Calculations with PBE+D3(BJ) in VASP give the mean nearest-neighbour distance and effective electron mass of 10 crystals that contain tin, collected in the table. Mean atomic masses follow from the composition and are not outputs of the calculations.

| crystal | structure | mean atomic mass (u) | mean nearest-neighbour distance (Å) | electron mass (mₑ) |
|---|---|---|---|---|
| MgZnSn2O4 | P4/nmm | 48.89 | 2.070 | 0.4 |
| ZnSn3O4 | Pmm2 | 60.69 | 2.124 | 0.5 |
| CdSnO2 | P2_1/m | 65.78 | 2.137 | 0.4 |
| ZnSn5O6 | Pm | 62.91 | 2.153 | 0.4 |
| LiAlSn2P4 | I-4 | 49.40 | 2.411 | 0.2 |
| HfSn3S8 | C2/m | 65.92 | 2.565 | 0.5 |
| ZrSnS4 | P-3m1 | 56.36 | 2.569 | 0.5 |
| Sn3Se4S2 | P-1 | 81.79 | 2.647 | 0.3 |
| ZrSnSe4 | P3m1 | 87.64 | 2.705 | 0.4 |
| RbSnBr3 | cubic perovskite | 88.78 | 3.124 | 0.1 |

- A higher mean atomic mass mostly goes with a larger mean nearest-neighbour distance.
- The trend does not hold for CdSnO2 and ZrSnS4. Although the mean atomic mass of CdSnO2 is higher (65.78 u versus 56.36 u), its mean nearest-neighbour distance, 2.137 Å, is smaller than that of ZrSnS4, 2.569 Å.
- With 3.124 Å, RbSnBr3 shows the largest mean nearest-neighbour distance. MgZnSn2O4 shows the smallest, with 2.070 Å.
- CdSnO2 (mean atomic mass 65.78 u, mean nearest-neighbour distance 2.137 Å) and HfSn3S8 (mean atomic mass 65.92 u, mean nearest-neighbour distance 2.565 Å) match in mean atomic mass but not in mean nearest-neighbour distance.